### Formation energy and lattice parameter a in a set of crystals of space group P-6m2 that contain sulfur

We calculated the formation energy and lattice parameter a of 10 crystals of space group P-6m2 that contain sulfur with r2SCAN+rVV10 in VASP 6.6.1, and the table collects the results.

<table>
<tr><th>crystal</th><th>formation energy (eV/atom)</th><th>a (Å)</th></tr>
<tr><td>WSeS</td><td>-0.77</td><td>3.2300</td></tr>
<tr><td>W3MoS8</td><td>-1.00</td><td>3.1738</td></tr>
<tr><td>MoTeS</td><td>-0.60</td><td>3.3463</td></tr>
<tr><td>ZrMoS4</td><td>-1.25</td><td>3.3662</td></tr>
<tr><td>HfMoS4</td><td>-1.27</td><td>3.3476</td></tr>
<tr><td>CdPbS2</td><td>-0.45</td><td>4.1688</td></tr>
<tr><td>ReTeS</td><td>-0.06</td><td>3.3691</td></tr>
<tr><td>WTeS</td><td>-0.43</td><td>3.3411</td></tr>
<tr><td>MgPbS2</td><td>-0.89</td><td>4.0542</td></tr>
<tr><td>TaWS4</td><td>-1.10</td><td>3.2473</td></tr>
</table>

Knowing the formation energy of a crystal in this table says little about its lattice parameter a. Among these crystals, HfMoS4 has the lowest formation energy, -1.27 eV/atom, while that of ReTeS is highest, -0.06 eV/atom. Averaged over the 3 crystals that contain tellurium, the formation energy is -0.36 eV/atom. For the remaining crystals the mean is -0.96 eV/atom.